Films with (100) faces: mean nearest-neighbour distance and surface energy

Calculated mean nearest-neighbour distance and surface energy are given for 9 films with (100) faces. The calculations used PET-OMat-S and were run in UPET 0.3.1.

```
crystal,crystal structure,film,mean nearest-neighbour distance (Å),surface energy (J/m²)
CoPtSiGe(100),Pmn2_1,7.0 Å,2.3149,1.540
TiNi4W(100),C2/m,3.9 Å,2.5628,2.464
HfVO4(100),P2_1,14.4 Å,1.9834,1.205
TiVO4(100),Cmmm,6.4 Å,1.8551,0.245
CoAuSi2(100),Pmn2_1,3.5 Å,2.2576,1.039
Al2Ga3As3P2(100),Imm2,6.0 Å,2.4012,0.718
SrZnCuGe2(100),I-4m2,4.2 Å,2.6134,0.774
CuAg2Sn(100),Pmmn,9.2 Å,2.8213,0.644
MgTaNbO6(100),P-42_1m,4.7 Å,1.8963,0.833
```

The mean nearest-neighbour distance and the surface energy show no consistent trend with respect to each other here. The largest mean nearest-neighbour distance in the table belongs to CuAg2Sn(100) (2.8213 Å), the smallest to TiVO4(100) (1.8551 Å).